Films with (010) faces: surface energy and mean nearest-neighbour distance

This table covers 7 films with (010) faces. Their surface energy and mean nearest-neighbour distance were calculated with PET-OMat-S using UPET.

| crystal | crystal structure | film | surface energy (J/m²) | mean nearest-neighbour distance (Å) |
|---|---|---|---|---|
| Al2GaInSb4(010) | Cm | 8.8 Å | 0.454 | 2.7066 |
| AlIn4As5(010) | Cm | 8.6 Å | 0.477 | 2.5873 |
| FeSb2(010) | Pnnm | 16.3 Å | 0.882 | 2.5663 |
| Ga3In2SbAs4(010) | Cm | 6.3 Å | 0.485 | 2.5365 |
| FeNi(010) | Cmmm | 21.5 Å | 2.365 | 2.4902 |
| FeCo(010) | P2_1/m | 8.0 Å | 2.342 | 2.3925 |
| Ti2VCN2(010) | Immm | 8.3 Å | 1.088 | 2.0304 |

Al2GaInSb4(010) shows the largest mean nearest-neighbour distance in the table (2.7066 Å), while Ti2VCN2(010) shows the smallest (2.0304 Å). The mean nearest-neighbour distance and the surface energy mostly move in opposite directions in this table. Against the trend, FeNi(010) combines a larger mean nearest-neighbour distance than Ti2VCN2(010) (2.4902 Å versus 2.0304 Å) with a higher surface energy (2.365 J/m² versus 1.088 J/m²).